Computed minimum direct gap, effective electron mass, formation energy and mean nearest-neighbour distance of selected crystals that contain zirconium

The table below lists the minimum direct gap, effective electron mass, formation energy and mean nearest-neighbour distance of 15 crystals that contain zirconium. All values were calculated with r2SCAN in the unnamed plane-wave code.

| crystal | structure | minimum direct gap (eV) | electron mass (mₑ) | formation energy (eV/atom) | mean nearest-neighbour distance (Å) |
|---|---|---|---|---|---|
| PbZrO3 | cubic perovskite | 2.884 | 0.29 | -2.659 | 2.25 |
| ZrSnPb2O6 | P4/mmm | 2.938 | 0.30 | -2.112 | 2.21 |
| Sr2ZrSnO6 | P4/mbm | 3.723 | 0.38 | -3.040 | 2.17 |
| ZrSn3S8 | R-3m | 1.084 | 0.46 | -0.788 | 2.58 |
| Y2ZrSiO7 | Cm | 5.344 | 0.51 | -3.587 | 1.86 |
| BaSrZr2O6 | P4/mmm | 4.091 | 0.52 | -3.573 | 2.26 |
| Ba2SrZr3O9 | Cmmm | 4.025 | 0.52 | -3.581 | 2.26 |
| ZrHf2SnSe8 | I-42m | 1.070 | 0.61 | -1.046 | 2.62 |
| ZrO2 | I4_1/amd | 4.705 | 0.65 | -3.699 | 2.07 |
| BaSrZr2O6 | Imm2 | 4.119 | 0.67 | -3.585 | 2.20 |
| ZrTi2Pb3O9 | Cmmm | 2.484 | 0.75 | -2.565 | 2.09 |
| Zr2HfSiO8 | Pm | 3.377 | 0.76 | -3.377 | 1.95 |
| SrSc2ZrO6 | R32 | 3.688 | 0.76 | -3.520 | 2.05 |
| ZrTiO4 | P2/c | 3.296 | 0.76 | -3.490 | 1.95 |
| Zr3HfO8 | I-42m | 4.778 | 0.87 | -3.729 | 2.07 |

The minimum direct gap ranges from 1.070 eV for ZrHf2SnSe8 to 5.344 eV for Y2ZrSiO7. Looking down the table, one sees that the minimum direct gap mostly runs opposite to the formation energy: crystals with a higher formation energy usually have a smaller minimum direct gap. The trend does not hold for Sr2ZrSnO6 and ZrTiO4. Although Sr2ZrSnO6 has the higher formation energy of the two (-3.040 eV/atom against -3.490 eV/atom), its minimum direct gap is larger than that of ZrTiO4 (3.723 eV against 3.296 eV). If the table is split into the 4 crystals that contain tin and the others, the mean minimum direct gap is 2.204 eV for the first group and 3.890 eV for the second.